Below are 8 crystals of space group Fm-3m that contain chromium with their lattice parameter a and density, as calculated in SevenNet 0.13.0 with SevenNet-l3i5. The mean atomic mass column is taken from the formula rather than from the calculations.

```
crystal,mean atomic mass (u),a (Å),density (g/cm³)
V3Cr,51.2,5.908,6.598
HfCrF6,43.1,8.258,4.063
Rb2CrAgF6,44.5,8.819,4.307
KNa2CrF6,25.1,8.789,2.456
Rb2NaCrF6,36.0,8.577,3.789
VCr3,51.7,5.764,7.179
Cr3Si,46.0,5.710,6.569
Rb2KCrF6,37.6,9.002,3.424
```

There is a rough trend that the lattice parameter a is smaller where the density is higher. Rb2CrAgF6 and Rb2NaCrF6 go the other way. Although the density of Rb2CrAgF6 (4.307 g/cm³) is higher than that of Rb2NaCrF6 (3.789 g/cm³), the lattice parameter a of Rb2CrAgF6 (8.819 Å) is larger than that of Rb2NaCrF6 (8.577 Å).